For 16 crystals that contain tin, the mean nearest-neighbour distance and formation energy were calculated with SevenNet-0 using SevenNet, and the results are collected in the table below. The mean atomic mass is not a result of the calculations. It follows directly from the chemical formula.

```
crystal        structure  mean nearest-neighbour distance (Å)  formation energy (eV/atom)  mean atomic mass (u)
VMn2Sn           Heusler                               2.6114                       -0.03                  69.9
Zn4Sn4Sb2AsP5         P1                               2.4737                       -0.16                  75.6
SrCaPd8Sn4          I422                               2.7945                       -0.69                 103.8
MgSnPbSe3           P3m1                               2.9213                       -0.72                  97.9
HfSnS4              R-3m                               2.6780                       -0.78                  70.9
ZnCuSn2O6             R3                               2.0479                       -1.32                  46.2
CdSnO3              C2/m                               2.0696                       -1.39                  55.8
Zn2SnO4             Cmmm                               1.9864                       -1.52                  44.8
ZnSnO3              C2/m                               1.9892                       -1.56                  46.4
TiGe2SnO8           Cmmm                               1.9407                       -1.98                  36.7
SnSiO4              C2/m                               1.7038                       -2.05                  35.1
Nb2SnO6            P-3m1                               2.0875                       -2.14                  44.5
Zr2SiSnO8           Pmmm                               1.9743                       -2.59                  38.1
BaTi2SnO6          Fm-3m                               2.1615                       -2.67                  44.8
Ba2TiSnO6          Fm-3m                               2.1941                       -2.69                  53.7
Ca3Ta4SnO14         R-3m                               2.0744                       -2.88                  53.9
```

At the top of the range for mean nearest-neighbour distance is MgSnPbSe3, with 2.9213 Å. At the bottom is SnSiO4, with 1.7038 Å. Crystals with a higher mean atomic mass tend to have a larger mean nearest-neighbour distance as well, although the trend is not perfect. The trend does not hold everywhere. Compare ZnSnO3 and Nb2SnO6, with a mean atomic mass of 46.4 u and 44.5 u respectively. Although ZnSnO3 has the higher mean atomic mass, its mean nearest-neighbour distance of 1.9892 Å is smaller than the 2.0875 Å found for Nb2SnO6.